The distance to the site's neighbours, maximum gap near the Fermi level and change in volume per atom shown in the table for 14 point defects in crystals that contain copper are not measured but computed, using r2SCAN as implemented in the unnamed code.

```
crystal       crystal structure                      defect  mean distance to neighbours (Å)  max. gap near the Fermi level (eV)  change in volume (%)
CuCSN                       R3m                      25% Cd                            2.302                                1.31                 14.32
CuBSe2                    I-42d                      25% Bi                            2.367                                0.92                  9.29
Sr2ZnCu2S2O2             I4/mmm                      10% Cl                            2.997                                1.10                  4.84
Cu2AgPS4                  I-42m  Hg-doped, cell of 32 atoms                            2.660                                1.13                  3.90
Cu2SiS3                      Cc  Sn-doped, cell of 36 atoms                            2.430                                0.99                  2.37
CuBS2                     I-42d                      25% Zn                            2.310                                1.76                  1.35
Ga3CuP2Se2                P-4m2                    12.5% Si                            2.356                                0.96                  0.64
Cu2S                   P4_32_12                       25% P                            2.278                                0.49                  0.16
Cu2SnS3                      Cc                     16.7% P                            2.362                                0.38                 -0.41
Cu2HgSiTe4                I-42m  Ag-doped, cell of 40 atoms                            2.777                                0.40                 -0.69
GaCuO2                   Pna2_1                    12.5% Al                            1.773                                0.35                 -0.83
GaCuTeSe             I2_12_12_1   P-doped, cell of 32 atoms                            2.285                                0.56                 -0.97
Cu2O                      Pn-3m                    3.12% Be                            1.520                                0.67                 -1.05
Cu2ZnSnSe4                I-42m  Ti-doped, cell of 40 atoms                            2.433                                0.32                 -1.08
```

The maximum gap near the Fermi level ranges from 0.32 eV for Ti-doped Cu2ZnSnSe4 up to 1.76 eV for CuBS2 with 25% Zn, so these two crystals mark the smallest and the largest maximum gap near the Fermi level in the table. A general trend links the two properties, in that a larger maximum gap near the Fermi level usually comes with a larger change in volume per atom. Compare CuBS2 with 25% Zn with CuBSe2 with 25% Bi: CuBS2 with 25% Zn has the larger maximum gap near the Fermi level, 1.76 eV against 0.92 eV, while its change in volume per atom of 1.35 % is smaller than the 9.29 % of CuBSe2 with 25% Bi. A mean maximum gap near the Fermi level of 1.02 eV is found for the 7 crystals that contain sulfur, against 0.60 eV for all the rest.